Calculations with sX-LDA in VASP gave the minimum direct gaps shown here. The table contains 11 crystals of space group R3m. Before these calculations, all structures were relaxed with r2SCAN. The mean atomic mass was taken from the formula, not from the calculations.

| crystal | minimum direct gap (eV) | mean atomic mass (u) |
|---|---|---|
| AlGa2In2As5 | 0.43 | 77 |
| ZnSiO3 | 4.58 | 28 |
| HgS | 0.23 | 116 |
| AlGa2In2P5 | 1.29 | 55 |
| AlN | 5.15 | 20 |
| VGa3O7 | 4.99 | 34 |
| CdO | 0.97 | 64 |
| Zn5Se4S | 2.30 | 67 |
| InN | 0.17 | 64 |
| GaAlP2 | 2.34 | 40 |
| Cd5Se4S | 1.24 | 91 |

The minimum direct gap and the mean atomic mass tend to move in opposite directions. Where the minimum direct gap is larger, the mean atomic mass is mostly lower. Cd5Se4S and InN form an exception. The minimum direct gap of Cd5Se4S is 1.24 eV, against 0.17 eV for InN. The mean atomic mass of Cd5Se4S is 91 u, which is higher than the 64 u of InN. For the 3 crystals that contain indium, the minimum direct gap averages 0.63 eV. For all others it averages 2.73 eV.